This table gives calculated band gaps of 13 crystals that contain bromine. The calculations were done with r2SCAN+rVV10 in VASP. Before these calculations, the structures were relaxed with r2SCAN. The mean atomic masses were not computed but derived from the formulas.

```
crystal,band gap (eV),mean atomic mass (u)
Cs3RbPb4Br12 (Pm),3.212,113.6
Na2YAgBr6 (Fm-3m),2.992,72.2
MgInBr3 (Pnma),2.227,75.8
Cs2CdPbBr6 (P4/mmm),1.810,106.5
CsSnI2Br (Pmmm),1.797,117.1
AgBr (rock salt),1.191,93.9
CuBr (rock salt),0.592,71.7
CsGeI2Br (P4/mmm),0.558,107.8
Cu3AgBr4 (Pm-3m),0.509,77.3
CuAg3Br4 (Pm-3m),0.452,88.3
CuAgBr2 (P4/mmm),0.437,82.8
Pb2BrN (R-3m),0.000,127.1
Rb2CuPbBr6 (Fm-3m),0.000,92.1
```

Compared crystal by crystal, mean atomic mass and band gap follow no recognizable pattern. For Na2YAgBr6 the mean atomic mass is 72.2 u, for CuBr it is 71.7 u, almost the same. The band gap, by contrast, is 2.992 eV for Na2YAgBr6 and 0.592 eV for CuBr.